Calculated formation energy and mean nearest-neighbour distance of crystals that contain aluminium

This report covers 15 crystals that contain aluminium. Their formation energy and mean nearest-neighbour distance were obtained from PBE calculations carried out in Quantum ESPRESSO 7.5 and are given in the following table.

| crystal | structure | formation energy (eV/atom) | mean nearest-neighbour distance (Å) |
|---|---|---|---|
| AlGaIn2P4 | P3m1 | −0.346 | 2.4481 |
| Ti2Al3C4 | P6_3/mmc | −0.440 | 2.0472 |
| ZnAlCuP2 | Pmmm | 0.099 | 2.4491 |
| AlGa5P6 | Cm | −0.463 | 2.3811 |
| AlCuAg4 | Pm | 0.005 | 2.7548 |
| Al3NiRu | I4mm | −0.597 | 2.5346 |
| AlGa3In4PN7 | Pm | −0.215 | 2.0426 |
| Al2SbAs | P3m1 | −0.288 | 2.5438 |
| Al3Ga3PN5 | P3m1 | −0.738 | 1.9770 |
| Al2In3Sb3As2 | Imm2 | −0.182 | 2.6830 |
| Al12W | Im-3 | −0.083 | 2.7359 |
| Al3Sn | Cmmm | 0.174 | 3.0056 |
| TaNbAl2 | Heusler | 0.031 | 2.7934 |
| AlIn3N4 | Pm | −0.221 | 2.0375 |
| AlNiCu2 | P2/m | −0.238 | 2.5156 |

The values of mean nearest-neighbour distance are bounded by those of Al3Sn and Al3Ga3PN5, at 3.0056 Å and 1.9770 Å respectively. Crystals with a higher formation energy tend to have a larger mean nearest-neighbour distance as well, although the relation is not strict. This does not hold for AlGa3In4PN7 and Al3NiRu. The formation energy is −0.215 eV/atom for AlGa3In4PN7 and −0.597 eV/atom for Al3NiRu, while the mean nearest-neighbour distance is 2.0426 Å and 2.5346 Å, so the mean nearest-neighbour distance of AlGa3In4PN7 is smaller.